Here are calculated values for 7 crystals of space group R-3m that contain selenium, covering density, lattice parameter c and volume per atom, obtained with PET-OMAD-S+D3(BJ) using UPET 0.3.1. The mean atomic mass does not depend on the calculations at all, as it is fixed by the formula.

| crystal | mean atomic mass (u) | density (g/cm³) | c (Å) | volume per atom (Å³) |
|---|---|---|---|---|
| As2Se3 | 77 | 6.1 | 26.5380 | 21.217 |
| As2Te2Se | 97 | 6.7 | 27.4499 | 24.097 |
| Sb2Se3 | 96 | 6.4 | 27.6398 | 24.823 |
| Bi2Se3 | 131 | 8.2 | 27.8403 | 26.567 |
| Sb2TeSe2 | 106 | 6.7 | 27.8769 | 26.303 |
| Bi2TeSe2 | 141 | 8.3 | 28.1428 | 28.185 |
| Sb2Te2Se | 116 | 6.8 | 28.4973 | 28.009 |

On the whole, a larger volume per atom goes along with a larger lattice parameter c in this set. This does not hold for Bi2Se3 and Sb2TeSe2: the volume per atom of Bi2Se3 is larger (26.567 Å³ compared with 26.303 Å³), but its lattice parameter c is smaller, 27.8403 Å against 27.8769 Å. The 4 crystals that contain tellurium have a mean lattice parameter c of 27.9917 Å, against 27.3394 Å for the rest. Sb2Te2Se has the largest lattice parameter c in the table at 28.4973 Å, while As2Se3 has the smallest at 26.5380 Å.